Volume per atom and band gap for a set of crystals that contain sulfur

The table lists the volume per atom and band gap of 7 crystals that contain sulfur. All values were calculated with PBEsol in the unnamed code.

```
crystal          volume per atom (Å³)  band gap (eV)
CrAg6GeS8 (Pm)                  21.12           0.20
VGeS4 (I4_1md)                  18.54           0.00
HgPbSeS (Pmm2)                  31.61           0.26
Al3GaS4 (I-42m)                 19.65           0.00
Cs4P2S5 (Cm)                    35.63           2.05
Zn6SeS5 (C2/m)                  16.22           0.00
NbCuS3 (R3c)                    17.97           0.18
```

The volume per atom ranges from 16.22 Å³ for Zn6SeS5 to 35.63 Å³ for Cs4P2S5. The volume per atom and the band gap tend to rise together. A larger volume per atom mostly goes with a larger band gap. The tendency does not hold for Al3GaS4 and NbCuS3. The volume per atom of Al3GaS4 is larger (19.65 Å³, against 17.97 Å³ for NbCuS3). Its band gap is smaller (0.00 eV, against 0.18 eV).

The band gaps here use PBEsol. They are usually smaller than measured values.